Calculated density, minimum direct gap, volume per atom and formation energy across crystals of three elements

Calculations with HSE06 in VASP 6.6.1 supply the density, minimum direct gap, volume per atom and formation energy of the 10 crystals of three elements gathered in the following table.

| crystal | structure | density (g/cm³) | minimum direct gap (eV) | volume per atom (Å³) | formation energy (eV/atom) |
|---|---|---|---|---|---|
| VTlF8 | Amm2 | 5.0 | 4.19 | 13.649 | -2.37 |
| SnPbO3 | I4/mcm | 9.2 | 3.67 | 13.441 | -1.40 |
| CsPbI3 | Cmcm | 5.0 | 3.18 | 47.746 | -1.21 |
| ZrPb2O4 | I4/mmm | 8.6 | 2.84 | 15.655 | -2.03 |
| AlAgS2 | P-4m2 | 3.9 | 2.72 | 21.297 | -0.86 |
| AlAgSe2 | I-42d | 4.9 | 2.33 | 24.738 | -0.78 |
| AlAgSe2 | P-4m2 | 4.9 | 1.83 | 24.726 | -0.74 |
| CuInS2 | I-42d | 4.7 | 1.33 | 21.492 | -0.63 |
| CdPbO3 | R-3 | 8.7 | 1.24 | 14.005 | -0.95 |
| Ge2TeSe | R3m | 5.8 | 0.94 | 25.250 | -0.11 |

With 4.19 eV, VTlF8 has the largest minimum direct gap in the table, and Ge2TeSe has the smallest, at 0.94 eV. Where the formation energy is higher, the minimum direct gap is usually smaller. An exception appears with AlAgSe2 (I-42d) and CdPbO3. Although AlAgSe2 (I-42d) has the higher formation energy (-0.78 eV/atom against -0.95 eV/atom), its minimum direct gap of 2.33 eV is larger than the 1.24 eV of CdPbO3.